Unnamed-code calculations with PBEsol supplied the volume per atom, longitudinal speed of sound and Debye temperature of the 8 crystals that contain oxygen tabulated below.

```
crystal	volume per atom (Å³)	longitudinal speed of sound (km/s)	elastic Debye temperature (K)
MgSb2O6 (P4_2/mnm)	11.33	7.134	594.23
Sc2ZnO4 (spinel)	11.73	7.724	609.33
CuO (rock salt)	9.10	6.000	386.22
Ba3ZrSn2O9 (P4/mmm)	14.21	6.424	510.79
Ca6Ge2SO (C2/m)	23.74	5.195	323.49
ZrGe2O6 (P-31m)	10.47	8.073	679.93
LuYO3 (Cm)	13.13	5.296	396.39
Li2PtO2 (Immm)	10.38	4.561	372.97
```

In this set, the volume per atom does not follow the Debye temperature in any recognizable way. Ca6Ge2SO shows the largest volume per atom in the table (23.74 Å³), while CuO shows the smallest (9.10 Å³).